**Minimum optical phonon frequency and formation energy across crystals of space group P-42m**

Below are 13 crystals of space group P-42m. For each one, the table gives minimum optical phonon frequency and formation energy. The values come from SevenNet-l3i5 calculations in SevenNet.

| crystal | min. optical phonon at Γ (cm⁻¹) | formation energy (eV/atom) |
|---|---|---|
| Si6SnPb | 65 | 0.259 |
| Si6GeSn | 97 | 0.090 |
| Ga2InSbN4 | 111 | 0.007 |
| InAuO | -185 | -0.255 |
| AlGa2AsN4 | 125 | -0.319 |
| AlGa2SbN4 | 126 | -0.319 |
| Al2GaAsN4 | 115 | -0.523 |
| Sc3In5N8 | 84 | -0.570 |
| Zr2HfGeSe8 | 65 | -0.876 |
| ScAlGa2N4 | 172 | -0.963 |
| Zr2HfGeS8 | 63 | -1.042 |
| ScAl2GaN4 | 182 | -1.182 |
| HfNb3O8 | 56 | -2.590 |

- Knowing the formation energy of a crystal here does not help to guess its minimum optical phonon frequency.
- The formation energy ranges from -2.590 eV/atom for HfNb3O8 to 0.259 eV/atom for Si6SnPb.
- Split the table in two. The 3 crystals that contain hafnium have a mean formation energy of -1.503 eV/atom. The rest have a mean of -0.378 eV/atom.

The table lists phonon frequencies. Negative numbers here mark imaginary frequencies. These show that the structure is unstable in this form.